## Data brief on crystals of space group Immm: mean nearest-neighbour distance, isotopically pure lattice thermal conductivity at 300 K and density

I ran PET-OMAD-S calculations in UPET 0.3.1 on 6 crystals of space group Immm, and the table below collects their mean nearest-neighbour distance, isotopically pure lattice thermal conductivity at 300 K and density. Mean atomic masses come from the chemical formulas and are not part of the computed results.

| crystal | mean nearest-neighbour distance (Å) | lattice thermal conductivity at 300 K, single isotopes (W/(m K)) | density (g/cm³) | mean atomic mass (u) |
|---|---|---|---|---|
| K2PdSe2 | 2.82 | 2 | 4.3 | 68.5 |
| Cs2PtS2 | 2.81 | 3 | 6.3 | 105.0 |
| K2PtS2 | 2.71 | 3 | 4.8 | 67.5 |
| K2PdS2 | 2.70 | 3 | 3.5 | 49.7 |
| Mg3Zn2O5 | 2.11 | 10 | 5.0 | 28.4 |
| ZrTiSi2O8 | 1.84 | 9 | 4.6 | 26.9 |

For mean nearest-neighbour distance, the range runs from 1.84 Å for ZrTiSi2O8 up to 2.82 Å for K2PdSe2. Where the mean atomic mass is higher, the mean nearest-neighbour distance is usually larger too. Compare Cs2PtS2 with K2PdSe2: Cs2PtS2 has the higher mean atomic mass (105.0 u versus 68.5 u), but a mean nearest-neighbour distance (2.81 Å) that is smaller than that of K2PdSe2 (2.82 Å).